Here we look at 7 point defects in crystals that contain carbon. Their outward shift of the neighbours, gap between filled and empty levels and maximum shift of a host atom, given in the table, come from calculations with PBE carried out in Quantum ESPRESSO 7.5.

| crystal | crystal structure | defect | mean outward shift of neighbours (Å) | gap between filled and empty levels (eV) | max. shift of a host atom (Å) |
|---|---|---|---|---|---|
| CaSc2CO2 | I4/mmm | O vacancy, cell of 29 atoms | 0.04 | 0.62 | 0.1 |
| SiC | P6_3mc | C vacancy (site 3 of 3), cell of 47 atoms | 0.01 | 0.11 | 0.1 |
| CO2 | P4_12_12 | O vacancy, cell of 23 atoms | -0.10 | 3.24 | 0.2 |
| Si5PbC6 | P3m1 | C vacancy (site 3 of 6), cell of 35 atoms | -0.01 | 0.00 | 0.3 |
| Si3Pb2C5 | C2 | C vacancy (site 2 of 3), cell of 29 atoms | 0.20 | 0.16 | 0.3 |
| HfSiC2 | P3m1 | Si-on-C antisite (next to 1 Hf and 3 Si), cell of 32 atoms | 0.27 | 0.51 | 0.5 |
| TiSiC2 | P6_3mc | Si-on-C antisite (next to 3 Si and 1 Ti), cell of 32 atoms | 0.28 | 0.31 | 0.7 |

As a rule, though not without exceptions, a larger maximum shift of a host atom goes together with a larger outward shift of the neighbours in this table. One exception is the C vacancy in Si5PbC6 compared with the O vacancy in CaSc2CO2. Its maximum shift of a host atom of 0.3 Å exceeds the 0.1 Å of the O vacancy in CaSc2CO2, while its outward shift of the neighbours of -0.01 Å is smaller than the 0.04 Å of the O vacancy in CaSc2CO2. Of all the crystals in the table, the Si-on-C antisite in TiSiC2 has the largest outward shift of the neighbours, 0.28 Å, and the O vacancy in CO2 the smallest, -0.10 Å.